For 11 point defects in crystals that contain silicon, the table gives the defect formation energy and outward shift of the neighbours. These are calculated values, obtained with PET-MAD-S 1.6 in UPET.

```json
[
  {"crystal": "Ta3NbSi4C8", "crystal structure": "P3m1", "defect": "Ta vacancy (site 1 of 3), cell of 47 atoms", "defect formation energy (eV)": 4.6, "mean outward shift of neighbours (Å)": 0.1},
  {"crystal": "Si7Ge3", "crystal structure": "Cm", "defect": "Ge-on-Si antisite (site 7 of 7), cell of 30 atoms", "defect formation energy (eV)": 0.0, "mean outward shift of neighbours (Å)": 0.0},
  {"crystal": "CoSi", "crystal structure": "P2_13", "defect": "Si-on-Co antisite, cell of 32 atoms", "defect formation energy (eV)": 2.7, "mean outward shift of neighbours (Å)": 0.0},
  {"crystal": "WSiGe", "crystal structure": "Cmcm", "defect": "Ge-on-Si antisite, cell of 36 atoms", "defect formation energy (eV)": 0.6, "mean outward shift of neighbours (Å)": 0.0},
  {"crystal": "ThGaSi", "crystal structure": "I-4m2", "defect": "Th vacancy (next to 4 Ga and 8 Si), cell of 29 atoms", "defect formation energy (eV)": 3.3, "mean outward shift of neighbours (Å)": -0.1},
  {"crystal": "PtRuRe2Si2", "crystal structure": "Pmn2_1", "defect": "Si vacancy (next to 3 Pt, 5 Re and 1 Ru), cell of 23 atoms", "defect formation energy (eV)": 2.9, "mean outward shift of neighbours (Å)": -0.1},
  {"crystal": "Pt3IrSi4", "crystal structure": "Pm", "defect": "Ir vacancy, cell of 31 atoms", "defect formation energy (eV)": 2.2, "mean outward shift of neighbours (Å)": -0.1},
  {"crystal": "ThOsSi3", "crystal structure": "I4mm", "defect": "Os vacancy, cell of 24 atoms", "defect formation energy (eV)": 2.3, "mean outward shift of neighbours (Å)": -0.2},
  {"crystal": "Si7Sn", "crystal structure": "Pm", "defect": "Si-on-Sn antisite, −1% biaxial strain in the (001) plane, cell of 32 atoms", "defect formation energy (eV)": -0.8, "mean outward shift of neighbours (Å)": -0.2},
  {"crystal": "SiGe", "crystal structure": "Imm2", "defect": "Ge vacancy, −1% biaxial strain in the (001) plane, cell of 31 atoms", "defect formation energy (eV)": 3.6, "mean outward shift of neighbours (Å)": -0.2},
  {"crystal": "SiGe7", "crystal structure": "P3m1", "defect": "Ge vacancy (site 5 of 7), cell of 31 atoms", "defect formation energy (eV)": 2.8, "mean outward shift of neighbours (Å)": -0.3}
]
```

There is no clear trend linking the outward shift of the neighbours to the defect formation energy in this set. The highest defect formation energy in the table belongs to the Ta vacancy in Ta3NbSi4C8, at 4.6 eV. At the other end, the Si-on-Sn antisite in Si7Sn has the lowest defect formation energy, at −0.8 eV. These are neutral defects. Any atom added or removed is taken from or given to the pure element.